Results for gallium vacancies: maximum shift of a host atom, outward shift of the neighbours and defect formation energy

Below are 10 gallium vacancies with their maximum shift of a host atom, outward shift of the neighbours and defect formation energy, as calculated in VASP 6.6.1 with LDA.

```
crystal	crystal structure	defect	max. shift of a host atom (Å)	mean outward shift of neighbours (Å)	defect formation energy (eV)
Nb3Ga3N8	P-6	Ga vacancy, cell of 27 atoms	0.57	0.229	7.1
ScZnGaO4	R3m	Ga vacancy, cell of 27 atoms	0.80	0.214	9.0
Ga3AlN4	P3m1	Ga vacancy (site 3 of 3), cell of 31 atoms	0.20	0.173	7.8
GaAlN2	P3m1	Ga vacancy, cell of 35 atoms	0.20	0.165	8.2
Ga2O3	R-3c	Ga vacancy, cell of 39 atoms	0.23	0.148	9.9
AlGa2In2N5	R3m	Ga vacancy (site 2 of 2), cell of 39 atoms	0.14	0.122	5.1
GaP	zinc blende	Ga vacancy, cell of 31 atoms	0.17	-0.166	4.4
GaAlP2	P-4m2	Ga vacancy, cell of 31 atoms	0.20	-0.167	4.4
AlGaInAs3	Pmm2	Ga vacancy, cell of 23 atoms	0.57	-0.311	3.2
LaGa3Pd	I-4m2	Ga vacancy (5-fold site), cell of 24 atoms	0.65	-0.437	1.6
```

The Ga vacancy in Nb3Ga3N8 comes out with the largest outward shift of the neighbours, at 0.229 Å, while the Ga vacancy in LaGa3Pd has the smallest outward shift of the neighbours, at -0.437 Å. On the whole, the outward shift of the neighbours and the defect formation energy go up together: a larger outward shift of the neighbours tends to come with a higher defect formation energy. The Ga vacancy in Nb3Ga3N8 and the Ga vacancy in Ga2O3 do not follow this. The outward shift of the neighbours of the Ga vacancy in Nb3Ga3N8 is larger (0.229 Å versus 0.148 Å), but its defect formation energy of 7.1 eV is lower than the 9.9 eV of the Ga vacancy in Ga2O3. The defect energies refer to neutral defects, with atoms taken from or given to the pure elements.